Films with (100) faces and their surface energy, work function and mean nearest-neighbour distance

I ran optB88-vdW calculations in CP2K 2026.2 for 8 films with (100) faces. The table gives their surface energy, work function and mean nearest-neighbour distance.

```
crystal,crystal structure,film,surface energy (J/m²),work function (eV),mean nearest-neighbour distance (Å)
Sr2Pb3(100),P4/mbm,12.6 Å,0.573,3.2,3.2926
SrPd2As2(100),I4/mmm,8.7 Å,0.884,4.1,2.6553
AuSnAs(100),C2,16.7 Å,0.537,5.0,2.6017
SrSi2(100),I4_1/amd,8.8 Å,0.910,3.4,2.6003
ZrSi(100),Pnma,3.5 Å,2.383,3.4,2.5779
HfSi(100),Pnma,3.5 Å,2.523,3.4,2.5530
NiCu5(100),C2/m,4.1 Å,1.551,5.1,2.4849
PdSi(100),Pnma,11.1 Å,1.723,4.9,2.4415
```

The highest surface energy belongs to HfSi(100), with 2.523 J/m². The lowest belongs to AuSnAs(100), with 0.537 J/m². Mean nearest-neighbour distance and surface energy mostly move in opposite directions. Where the mean nearest-neighbour distance is larger, the surface energy is usually lower. Compare ZrSi(100) with NiCu5(100). ZrSi(100) has the larger mean nearest-neighbour distance of the two, 2.5779 Å against 2.4849 Å. Its surface energy is still higher, 2.383 J/m² against 1.551 J/m². 4 crystals in the table contain silicon. Their mean surface energy is 1.885 J/m², against 0.886 J/m² for the others. The mean nearest-neighbour distance hardly differs between AuSnAs(100) and ZrSi(100) (2.6017 Å and 2.5779 Å). The surface energy does: 0.537 J/m² for AuSnAs(100), 2.383 J/m² for ZrSi(100).